# Table of band gap and volume per atom for crystals of space group P6_3mc

Using SIESTA with WC, band gap and volume per atom were computed for 13 crystals of space group P6_3mc, and these values make up the table below. Unlike the other columns, the mean atomic mass comes from the chemical formula, not from the calculations.

| crystal | band gap (eV) | mean atomic mass (u) | volume per atom (Å³) |
|---|---|---|---|
| HgS | 0.00 | 116.33 | 26.0 |
| LuAuSn | 0.00 | 163.55 | 22.3 |
| MoSn | 0.00 | 107.33 | 22.4 |
| ZrAlWC | 0.00 | 78.51 | 14.8 |
| TiAlWC | 0.00 | 67.67 | 13.3 |
| NbAlWC | 0.00 | 78.93 | 13.8 |
| NbGaC2 | 0.18 | 46.66 | 13.4 |
| SiSn | 0.30 | 73.40 | 27.4 |
| ZrSiC2 | 0.80 | 35.83 | 13.3 |
| TiSiC2 | 1.14 | 24.99 | 11.8 |
| CdS | 1.20 | 72.23 | 25.1 |
| AlGa2N3 | 2.47 | 34.74 | 11.2 |
| MgS | 3.28 | 28.18 | 23.1 |

Mean atomic mass and band gap tend to move in opposite directions here, a higher mean atomic mass mostly coming with a smaller band gap. SiSn runs against this trend. Its mean atomic mass is higher than that of TiAlWC (73.40 u against 67.67 u), yet its band gap is larger (0.30 eV against 0.00 eV). The 3 crystals that contain sulfur have a mean band gap of 1.49 eV. The others average 0.49 eV.